# Worked example: substitution energy and maximum gap near the Fermi level of arsenic-doped crystals

The table below lists the calculated substitution energy and maximum gap near the Fermi level of 10 arsenic-doped crystals, obtained with PBEsol in CP2K.

```
crystal   crystal structure                             defect  substitution energy (eV)  max. gap near the Fermi level (eV)
AgBC4N4               P-43m         As-doped, cell of 40 atoms                      2.66                                 1.5
MgZn2Te3               P3m1         As-doped, cell of 24 atoms                      1.26                                 1.2
Ga2TeSO                Imm2         As-doped, cell of 30 atoms                      1.49                                 0.9
Ba3ZnN2O             P4/mmm         As-doped, cell of 28 atoms                      0.18                                 0.7
SrCu2S2              I4/mmm         As-doped, cell of 25 atoms                      1.70                                 0.6
KTaO3      cubic perovskite         As-doped, cell of 40 atoms                      8.94                                 0.5
SiC                     R3m         As-doped, cell of 40 atoms                      4.16                                 0.5
ZrSn3S8                R-3m         As-doped, cell of 24 atoms                      1.62                                 0.4
Si3Ge                    R3         As-doped, cell of 24 atoms                      0.55                                 0.3
BiSb3Te6                  –  As-doped, sheet, cell of 30 atoms                      0.70                                 0.3
```

Comparing maximum gap near the Fermi level with substitution energy row by row, no consistent pattern appears. Here the defects carry no charge, and the energies assume atoms are exchanged with the pure elements.